The table below lists the band gaps of 10 crystals that contain lutetium, as calculated with PW91 in SIESTA 5.4.2. The structures used here were relaxed beforehand with PBE, a separate method from the one used for the properties. The mean atomic mass listed here is derived from the formula, not computed by the workflow.

<table>
<tr><th>crystal</th><th>structure</th><th>mean atomic mass (u)</th><th>band gap (eV)</th></tr>
<tr><td>Lu2Si2O7</td><td>C2/m</td><td>47.10</td><td>4.78</td></tr>
<tr><td>LaLuY2O6</td><td>P3m1</td><td>58.77</td><td>3.85</td></tr>
<tr><td>LaLuAl2O6</td><td>I-42m</td><td>46.38</td><td>3.85</td></tr>
<tr><td>LaLu2AlO6</td><td>Amm2</td><td>61.18</td><td>3.45</td></tr>
<tr><td>LaLuAl2O6</td><td>P-3m1</td><td>46.38</td><td>3.21</td></tr>
<tr><td>CsLuTeSe</td><td>Pmm2</td><td>128.61</td><td>1.56</td></tr>
<tr><td>Lu2MgSe4</td><td>spinel</td><td>98.59</td><td>1.39</td></tr>
<tr><td>LaLu2FeO6</td><td>Amm2</td><td>64.07</td><td>0.97</td></tr>
<tr><td>LuInCu2</td><td>Heusler</td><td>104.22</td><td>0.00</td></tr>
<tr><td>CaLu2ZrCu4</td><td>R-3m</td><td>91.93</td><td>0.00</td></tr>
</table>

- If the crystals that contain oxygen are taken separately, their 6 values of band gap average 3.35 eV, whereas the others average 0.74 eV.
- Across the table, crystals with a larger band gap mostly have a lower mean atomic mass, although the link is not strict.
- The comparison between CsLuTeSe and CaLu2ZrCu4 departs from this pattern, since CsLuTeSe has the larger band gap, 1.56 eV against 0.00 eV, while its mean atomic mass is higher, 128.61 u against 91.93 u.